**Sheets that contain titanium: work function and mean nearest-neighbour distance from calculations**

For 8 sheets that contain titanium we calculated the work function and mean nearest-neighbour distance with PBE in GPAW 26.7.0, and the table collects the results.

```json
[
  {"crystal": "ZrTiTe4", "work function (eV)": 4.92, "mean nearest-neighbour distance (Å)": 2.819},
  {"crystal": "HfTiPTe2", "work function (eV)": 4.93, "mean nearest-neighbour distance (Å)": 2.662},
  {"crystal": "HfTiTe2Se2", "work function (eV)": 4.97, "mean nearest-neighbour distance (Å)": 2.670},
  {"crystal": "TiPtSe4", "work function (eV)": 5.06, "mean nearest-neighbour distance (Å)": 2.549},
  {"crystal": "HfTiSe4", "work function (eV)": 5.31, "mean nearest-neighbour distance (Å)": 2.605},
  {"crystal": "ZrTiSe4", "work function (eV)": 5.32, "mean nearest-neighbour distance (Å)": 2.606},
  {"crystal": "ZrTiSe2S2", "work function (eV)": 5.56, "mean nearest-neighbour distance (Å)": 2.521},
  {"crystal": "ZrTiSn2S8", "work function (eV)": 6.23, "mean nearest-neighbour distance (Å)": 2.525}
]
```

Roughly speaking, the crystals with the larger work function are the ones with the smaller mean nearest-neighbour distance, though there are exceptions. ZrTiSe4 and TiPtSe4 go against the trend. ZrTiSe4 has the larger work function of the two (5.32 eV versus 5.06 eV), but its mean nearest-neighbour distance of 2.606 Å is larger than the 2.549 Å we get for TiPtSe4. The 3 crystals that contain tellurium have a mean work function of 4.94 eV. For the rest, the mean is 5.50 eV. Of all the crystals here, ZrTiSn2S8 has the largest work function, at 6.23 eV, and ZrTiTe4 has the smallest, at 4.92 eV.